## Results for crystals that contain zinc: refractive index, lattice thermal conductivity at 300 K and elastic constant C12

For 13 crystals that contain zinc, the refractive index, lattice thermal conductivity at 300 K and elastic constant C12 were calculated with PBEsol, using VASP 6.6.1, and are collected in the table.

| crystal | structure | long-wavelength refractive index | lattice thermal conductivity at 300 K (W/(m K)) | C12 (GPa) |
|---|---|---|---|---|
| KLiZnTe2 | I-4m2 | 2.53 | 1 | 7 |
| Mg2Zn2CdTe5 | I-4m2 | 2.75 | 5 | 23 |
| MgZn2Te2Se | I-4m2 | 2.72 | 7 | 24 |
| MgZnSe2 | P-4m2 | 2.44 | 13 | 29 |
| ZnAl2Se4 | I-4 | 2.57 | 7 | 30 |
| Zn2SeS | P-4m2 | 2.59 | 18 | 34 |
| MgZn2SeS2 | P3m1 | 2.39 | 13 | 48 |
| Zn2BeS3 | P3m1 | 2.41 | 23 | 55 |
| Zn2BeS3 | R3m | 2.41 | 22 | 59 |
| ZnCN2 | R-3m | 2.23 | 5 | 70 |
| MgZnO2 | P-4m2 | 1.95 | 40 | 71 |
| ZnAl2S4 | spinel | 2.55 | 12 | 74 |
| Zn2GaIn3O8 | R-3m | 2.16 | 14 | 115 |

Crystals with a higher elastic constant C12 mostly have a lower refractive index. One exception is given by ZnAl2S4 and MgZn2SeS2, with values of elastic constant C12 of 74 GPa and 48 GPa and values of refractive index of 2.55 and 2.39. Here the crystal with the higher elastic constant C12, ZnAl2S4, has the higher refractive index. At the top of the range in refractive index stands Mg2Zn2CdTe5 with 2.75. At the bottom stands MgZnO2 with 1.95.